For 6 crystals that contain hafnium I calculated the band gap and effective electron mass with PBE, using VASP, and the following table sets out the results. Unlike the other values, the mean atomic mass follows from the chemical formula and not from the calculations.

```
crystal,structure,band gap (eV),electron mass (mₑ),mean atomic mass (u)
SrHfSnPbO6,Pmmm,3.23,0.50,68.8
HfWO5,I4mm,1.57,0.46,63.2
BaCaHf2O6,I-42m,4.08,0.90,63.0
Hf3GeO8,Cmmm,2.39,0.55,61.3
ScHf2TaO8,I-4,3.69,1.79,59.2
HfTi3C4,P-43m,0.34,0.54,46.3
```

On the whole, crystals with a larger effective electron mass also have a larger band gap, though the rule is not strict. I would point to Hf3GeO8 and SrHfSnPbO6 as a case that goes against this. Although Hf3GeO8 has the larger effective electron mass (0.55 mₑ, compared with 0.50 mₑ), its band gap (2.39 eV) is smaller than that of SrHfSnPbO6 (3.23 eV).